## Calculated mean nearest-neighbour distance, work function and density of states near the Fermi level of films that contain carbon

This page collects mean nearest-neighbour distance, work function and density of states near the Fermi level for 8 films that contain carbon. All values come from PBE calculations in VASP.

```
crystal,crystal structure,film,mean nearest-neighbour distance (Å),work function (eV),DOS within 0.2 eV of the Fermi level (states/eV per atom)
TiAlC2(10-10),R-3m,5.3 Å,1.9185,3.840,0.4
VWCN(11-20),R3m,9.1 Å,1.9881,4.449,0.6
HfC(110),rock salt,6.6 Å,2.1703,3.311,0.3
NbVC2(110),P4/mmm,8.7 Å,2.0754,3.822,0.6
TiVC2(10-10),R-3m,4.3 Å,1.9624,4.273,0.6
ZrHfCN(110),P4/mmm,4.6 Å,2.2276,2.576,0.3
TaNb2C3(001),Immm,4.8 Å,2.1806,3.946,0.6
TaC(110),rock salt,14.3 Å,2.1887,4.069,0.4
```

In most cases, a higher density of states near the Fermi level goes together with a larger work function. One departure is seen for NbVC2(110), whose density of states near the Fermi level of 0.6 states/eV per atom is higher than the 0.4 states/eV per atom of TaC(110), while its work function of 3.822 eV is smaller than the 4.069 eV of TaC(110).